### Calculated values of effective electron mass, density and formation energy across crystals that contain nitrogen

For 16 crystals that contain nitrogen, the effective electron mass, density and formation energy were calculated with PBEsol using Quantum ESPRESSO 7.5, and the results are collected in the table below.

<table>
<tr><th>crystal</th><th>electron mass (mₑ)</th><th>density (g/cm³)</th><th>formation energy (eV/atom)</th></tr>
<tr><td>GaInN2 (Pmc2_1)</td><td>0.070</td><td>6.66</td><td>-0.297</td></tr>
<tr><td>Ga4InBN6 (P3m1)</td><td>0.190</td><td>6.08</td><td>-0.375</td></tr>
<tr><td>Y2ScGaN4 (R-3m)</td><td>0.305</td><td>5.90</td><td>-1.445</td></tr>
<tr><td>Sc2AlInN4 (R-3m)</td><td>0.526</td><td>5.53</td><td>-1.281</td></tr>
<tr><td>YSc6InN8 (C2/m)</td><td>0.253</td><td>5.17</td><td>-1.747</td></tr>
<tr><td>AlGa2BN4 (P-42m)</td><td>0.288</td><td>5.05</td><td>-0.819</td></tr>
<tr><td>Si3Ge2SnN8 (C2)</td><td>0.309</td><td>4.96</td><td>-0.548</td></tr>
<tr><td>Al3In2B3N8 (Pm)</td><td>0.323</td><td>4.89</td><td>-0.750</td></tr>
<tr><td>Sc3AlGaN5 (Cm)</td><td>0.351</td><td>4.86</td><td>-1.521</td></tr>
<tr><td>YScAl4N6 (Pm)</td><td>0.327</td><td>4.53</td><td>-1.356</td></tr>
<tr><td>ScAl2InN4 (P3m1)</td><td>0.282</td><td>4.45</td><td>-1.099</td></tr>
<tr><td>Al2GaBN4 (Pmm2)</td><td>0.404</td><td>4.19</td><td>-1.008</td></tr>
<tr><td>NaLiAsPN4 (I-4)</td><td>0.527</td><td>3.62</td><td>-0.459</td></tr>
<tr><td>Al4N3F3 (C2)</td><td>0.354</td><td>3.53</td><td>-1.994</td></tr>
<tr><td>CsNO3 (R3m)</td><td>2.477</td><td>3.16</td><td>-1.141</td></tr>
<tr><td>Li4NCl (R-3m)</td><td>0.424</td><td>1.73</td><td>-0.928</td></tr>
</table>

Crystals with a higher density generally have a smaller effective electron mass, although the trend is not without exceptions. For Sc2AlInN4 and ScAl2InN4 the pattern is reversed: Sc2AlInN4 has the higher density (5.53 g/cm³ vs 4.45 g/cm³) but the larger effective electron mass (0.526 mₑ vs 0.282 mₑ). GaInN2 tops the table for density with 6.66 g/cm³, while Li4NCl comes last with 1.73 g/cm³.